### Crystals that contain calcium: mean nearest-neighbour distance and band gap

The mean nearest-neighbour distance and band gap of 12 crystals that contain calcium are collected here. Each value is the result of a calculation with PBEsol in Quantum ESPRESSO 7.5.

| crystal | mean nearest-neighbour distance (Å) | band gap (eV) |
|---|---|---|
| Ca2SiO4 (P-3m1) | 1.799 | 4.21 |
| Ca2OsH6 (Fm-3m) | 1.897 | 2.65 |
| CaSiO3 (cubic perovskite) | 1.934 | 3.94 |
| Ca2HfRuO6 (I4/m) | 2.068 | 0.00 |
| CaZrO3 (Cmcm) | 2.144 | 3.57 |
| Ca3MgCdO5 (Imm2) | 2.282 | 2.33 |
| Ca2HN (R-3m) | 2.443 | 1.96 |
| SrCaFe4As4 (Cmmm) | 2.463 | 0.00 |
| CaMg2As2 (P-3m1) | 2.721 | 1.14 |
| Ca2Cu (Pnma) | 2.796 | 0.00 |
| Ca2AuP (Heusler) | 3.048 | 0.26 |
| SrCa6Pb (P4/mmm) | 3.589 | 0.00 |

As a rule here, the band gap is smaller in crystals whose mean nearest-neighbour distance is larger. Compare CaMg2As2 with Ca2HfRuO6. With 2.721 Å against 2.068 Å, CaMg2As2 has the larger mean nearest-neighbour distance. Its band gap, however, is larger, at 1.14 eV against 0.00 eV. Likewise, Ca2AuP has a larger mean nearest-neighbour distance than SrCaFe4As4 (3.048 Å against 2.463 Å), while its band gap is larger (0.26 eV against 0.00 eV). Compare Ca2HN and SrCaFe4As4. Their mean nearest-neighbour distances nearly match at 2.443 Å and 2.463 Å, while their band gaps are 1.96 eV and 0.00 eV.